### A table of densities of states near the Fermi level for crystals that contain silicon

We calculated the densities of states near the Fermi level for 12 crystals that contain silicon, using vdW-DF in SIESTA, and collected the results in the table that follows. Before any of this, the structures had been relaxed with a different method, PBE. Keep in mind that the mean atomic mass is fixed by the formula and isn't calculated.

```
crystal      structure  DOS within 0.2 eV of the Fermi level (states/eV per atom)  mean atomic mass (u)
CoIrSi4         P4/mmm                                                       0.36                    61
PdPtSi2         Pmc2_1                                                       0.25                    89
TiPdSi2         Pmn2_1                                                       0.43                    53
ZrHfSi2         P2_1/m                                                       0.24                    81
CoSi2         fluorite                                                       0.35                    38
Nb2SiC            Pmmn                                                       0.59                    56
CoIr2Si6         P-3m1                                                       0.33                    68
Pd2Pt2Si3Ge         Pm                                                       0.28                    95
ZrHf2Si2N5      I4/mmm                                                       0.34                    57
Co2NiSiGe        P-6m2                                                       0.89                    55
Zr2SiC            Pmmn                                                       0.28                    56
Hf2SiC            Pmmn                                                       0.26                    99
```

On the whole, the higher the mean atomic mass, the lower the density of states near the Fermi level, as a rule rather than without fail. Compare Nb2SiC with CoSi2. The mean atomic mass is higher for Nb2SiC (56 u against 38 u), but the density of states near the Fermi level of Nb2SiC is higher (0.59 states/eV per atom against 0.35 states/eV per atom).

We see the same kind of exception again with CoIrSi4 and Zr2SiC. Here CoIrSi4 has the higher mean atomic mass, 61 u against 56 u for Zr2SiC, so you might expect its density of states near the Fermi level to follow, but the density of states near the Fermi level of CoIrSi4 is higher, at 0.36 states/eV per atom compared with 0.28 states/eV per atom. Of all the crystals here, the density of states near the Fermi level is highest for Co2NiSiGe (0.89 states/eV per atom) and lowest for ZrHfSi2 (0.24 states/eV per atom).

Calculations like these can't show whether every one of these crystals can be made, and some are known only on paper.